**Calculated maximum atomic spin moment, outward shift of the neighbours and maximum shift of a host atom for point defects in crystals that contain tungsten**

Below are the maximum atomic spin moment, outward shift of the neighbours and maximum shift of a host atom of 12 point defects in crystals that contain tungsten, all calculated with rev-vdW-DF2 in VASP 6.6.1.

| crystal | crystal structure | defect | max. spin moment of an atom (μB) | mean outward shift of neighbours (Å) | max. shift of a host atom (Å) |
|---|---|---|---|---|---|
| WMo3Se4S4 | Pm | Mo-on-Se antisite (site 2 of 4), cell of 24 atoms | 1.6 | −0.10 | 0.1 |
| WS2 | P6_3/mmc | W-on-S antisite, cell of 24 atoms | 1.3 | −0.07 | 0.1 |
| WMo3Te8 | P-6m2 | Mo-on-Te antisite (site 3 of 4), cell of 36 atoms | 0.0 | −0.17 | 0.2 |
| WMoTe2Se2 | P3m1 | Mo-on-Te antisite (next to 3 W), cell of 24 atoms | 1.2 | −0.14 | 0.2 |
| WMoTe3S | P-3m1 | W vacancy, cell of 35 atoms | 0.0 | −0.09 | 0.1 |
| WMo3Se8 | Pmm2 | Mo-on-Se antisite (site 4 of 4), cell of 24 atoms | 1.5 | −0.06 | 0.1 |
| W3MoTe4Se4 | P3m1 | W-on-Te antisite (site 2 of 4), cell of 36 atoms | 0.0 | −0.18 | 0.2 |
| W3MoSe3S5 | Pm | Mo-on-Se antisite (next to 1 Mo and 2 W), cell of 24 atoms | 1.6 | −0.08 | 0.1 |
| WMoTe3Se | P3m1 | Se vacancy, cell of 23 atoms | 0.0 | −0.03 | 0.0 |
| WMoSe4 | P-6m2 | Mo-on-Se antisite (next to 3 W), cell of 24 atoms | 1.4 | −0.10 | 0.1 |
| W3MoS8 | Pmm2 | Mo-on-S antisite (site 3 of 4), cell of 24 atoms | 1.6 | −0.05 | 0.1 |
| W3MoSe4S4 | Pmm2 | W-on-S antisite (next to 1 Mo and 2 W), cell of 24 atoms | 1.2 | −0.07 | 0.1 |

On the whole, the maximum shift of a host atom falls as the outward shift of the neighbours rises in this table.